Mean nearest-neighbour distance and Poisson's ratio of crystals of space group P3m1

The mean nearest-neighbour distance and Poisson's ratio shown below were not measured but calculated, with MACE-MPA-0 in MACE, for 12 crystals of space group P3m1.

```
crystal       mean nearest-neighbour distance (Å)  Poisson's ratio
MgHgTeSe                                     2.69           0.3265
Ta3NbCr8                                     2.56           0.3437
ZnHgSe2                                      2.55           0.3426
Mg3Cd3SeS5                                   2.52           0.3587
Al4Ga2As5P                                   2.46           0.3110
Ni5Ru2Si2Ge2                                 2.36           0.3917
HfW2Mo3C6                                    2.19           0.3229
AlGa2P2N                                     2.18           0.2906
EuSnN2                                       2.16           0.4535
AlGa2SbN2                                    2.09           0.3089
CaZn3O4                                      2.03           0.3981
NbSi3C4                                      1.93           0.2708
```

Reading down the column, we find that the mean nearest-neighbour distance is largest for MgHgTeSe, at 2.69 Å, and smallest for NbSi3C4, at 1.93 Å. Knowing the Poisson's ratio of a crystal in this table does not tell us much about its mean nearest-neighbour distance, since the two show no clear relation here.